# Table of surface energy and band gap for films that contain scandium

This table covers surface energy and band gap for 11 films that contain scandium. The numbers come from calculations. They were run in Quantum ESPRESSO 7.5 with PBE.

| crystal | crystal structure | film | surface energy (J/m²) | band gap (eV) |
|---|---|---|---|---|
| Sc2O3(10-11) | R-3c | 8.9 Å | 1.64 | 3.553 |
| ScAl2N3(10-10) | P-3m1 | 9.1 Å | 1.18 | 1.291 |
| Sc2AlInN4(11-20) | P3m1 | 5.2 Å | 1.43 | 1.180 |
| ScAl2GaN4(110) | P4mm | 10.7 Å | 0.86 | 1.018 |
| Sc5GaN6(100) | C2/m | 13.5 Å | 1.07 | 0.268 |
| ScAuGe(100) | P4/nmm | 7.1 Å | 0.80 | 0.000 |
| ScAg2(001) | I4/mmm | 4.5 Å | 1.09 | 0.000 |
| Sc3In2N5(100) | C2/m | 18.7 Å | 2.14 | 0.000 |
| ScInN2(010) | Cmmm | 4.6 Å | 0.89 | 0.000 |
| ScSb(001) | rock salt | 11.8 Å | 0.52 | 0.000 |
| YSc2N3(10-10) | P-3m1 | 8.5 Å | 2.84 | 0.000 |

Sort the crystals by band gap. The surface energy then shows no clear order. Among these crystals, YSc2N3(10-10) has the highest surface energy. ScSb(001) has the lowest one.